### Films that contain barium, calculated band gap and surface energy

Values of band gap and surface energy are given for 11 films that contain barium. All were obtained from r2SCAN calculations performed with VASP.

```
crystal         crystal structure    film  band gap (eV)  surface energy (J/m²)
BaAu5(10-10)               P6/mmm  16.0 Å          0.000                   0.95
BaPdSiGe2(100)               I4mm   4.5 Å          0.000                   0.75
BaPtGe(001)                 P2_13  13.5 Å          0.000                   0.95
BaSn5(11-20)               P6/mmm  10.7 Å          0.000                   0.37
BaAgAs(11-20)            P6_3/mmc   4.6 Å          1.010                   0.73
Ba2FeBiO6(110)              Fm-3m   5.8 Å          1.129                   0.66
BaZrS3(100)                  Pnma  10.6 Å          1.284                   0.61
BaSe(110)               rock salt   9.3 Å          2.322                   0.65
BaO(001)                rock salt  11.0 Å          2.466                   0.38
BaZrO3(100)                I4/mcm  11.9 Å          4.033                   1.32
BaClF(100)                 P4/nmm   6.5 Å          5.338                   0.53
```

The values show no systematic dependence of the band gap on the surface energy. The highest and lowest values of the surface energy are those of BaZrO3(100) (1.32 J/m²) and BaSn5(11-20) (0.37 J/m²).